### Comparison of crystals that contain germanium by calculated elastic constant C12, mean nearest-neighbour distance, shear modulus and elastic constant C11

Listed below are the elastic constant C12, mean nearest-neighbour distance, shear modulus and elastic constant C11 of 18 crystals that contain germanium, as calculated with PET-MAD-S 1.6 in UPET.

| crystal | structure | C12 (GPa) | mean nearest-neighbour distance (Å) | shear modulus (GPa) | C11 (GPa) |
|---|---|---|---|---|---|
| HfGe5N8 | I-4 | 190.7 | 1.85 | 69.65 | 236.7 |
| Ge3Sn3N8 | P-6 | 90.0 | 1.90 | 54.04 | 174.9 |
| SiGe4SnN8 | R3m | 128.1 | 1.90 | 168.75 | 488.7 |
| Si4GeSn3C8 | R3m | 95.0 | 1.94 | 131.85 | 378.4 |
| SrGeO3 | cubic perovskite | 114.7 | 2.06 | 138.97 | 332.6 |
| Ge3Sn3P6N2 | P-6 | 23.8 | 2.14 | 27.73 | 84.2 |
| Ag2HgGeS4 | I-4 | 51.0 | 2.36 | 13.46 | 66.3 |
| Si6GePb | P3m1 | 45.5 | 2.40 | 41.65 | 128.8 |
| Si5Ge6Sn3 | R3m | 40.9 | 2.46 | 35.30 | 114.0 |
| Si9GeSn6 | R3m | 38.1 | 2.46 | 32.25 | 109.8 |
| Si3GeSn2 | I-4m2 | 31.1 | 2.52 | 35.22 | 113.5 |
| TaRuGe | P-6m2 | 248.9 | 2.59 | 50.07 | 332.0 |
| Y3SiGeF | P-4m2 | 51.9 | 2.61 | 15.55 | 92.9 |
| MgAg2GeTe4 | I-4 | 37.8 | 2.69 | 13.30 | 53.8 |
| BaPd2GeP | P4mm | 44.7 | 2.71 | 39.81 | 145.7 |
| Y5Si3Ge | P6_3/mcm | 49.7 | 2.94 | 42.09 | 136.4 |
| GeSnTeS | P4/mmm | 55.9 | 2.94 | 29.72 | 87.5 |
| Ac4LiHgGe2 | R-3m | 39.0 | 3.36 | 7.60 | 65.1 |

Crystals with a higher elastic constant C11 tend to have a higher shear modulus as well. Counter to the trend, Si4GeSn3C8 shows a shear modulus of 131.85 GPa, which is lower than the 138.97 GPa found for SrGeO3, even though Si4GeSn3C8 has the higher elastic constant C11 (378.4 GPa against 332.6 GPa).

Values of the elastic constant C11 range from 53.8 GPa for MgAg2GeTe4 to 488.7 GPa for SiGe4SnN8. Nearly matching elastic constants C11 (332.6 GPa and 332.0 GPa) are found for SrGeO3 and TaRuGe, yet their shear moduli of 138.97 GPa and 50.07 GPa are clearly distinct.